This table collects calculated values of maximum atomic spin moment, distance to the site's neighbours and gap between filled and empty levels for 8 carbon-doped crystals that contain nitrogen. The calculations used r2SCAN as implemented in the unnamed code.

```
crystal     crystal structure                     defect  max. spin moment of an atom (μB)  mean distance to neighbours (Å)  gap between filled and empty levels (eV)
Sc2GaIn2N5                 Cm  C-doped, cell of 30 atoms                              0.37                           2.2868                                      0.28
Li3N                   P6/mmm  C-doped, cell of 32 atoms                              0.39                           2.1139                                      0.13
Al4GaInN6                  Cm  C-doped, cell of 48 atoms                              0.38                           2.0009                                      0.79
GaAlN2                   P3m1  C-doped, cell of 48 atoms                              0.38                           1.9631                                      0.00
Sr6AlGaN6                 P-6  C-doped, cell of 28 atoms                              0.46                           1.9528                                      0.50
SiGe5N8                    Cc  C-doped, cell of 28 atoms                              0.47                           1.8990                                      1.77
Si2Ge3SnN8                 Pm  C-doped, cell of 28 atoms                              0.44                           1.8915                                      1.09
MgZnSi2N4                  Pc  C-doped, cell of 32 atoms                              0.37                           1.8158                                      1.20
```

Where the gap between filled and empty levels is larger, the distance to the site's neighbours is usually smaller. C-doped Sc2GaIn2N5 and C-doped GaAlN2 form an exception. The gap between filled and empty levels of C-doped Sc2GaIn2N5 (0.28 eV) is larger than that of C-doped GaAlN2 (0.00 eV). Even so, the distance to the site's neighbours of C-doped Sc2GaIn2N5 (2.2868 Å) is larger than that of C-doped GaAlN2 (1.9631 Å).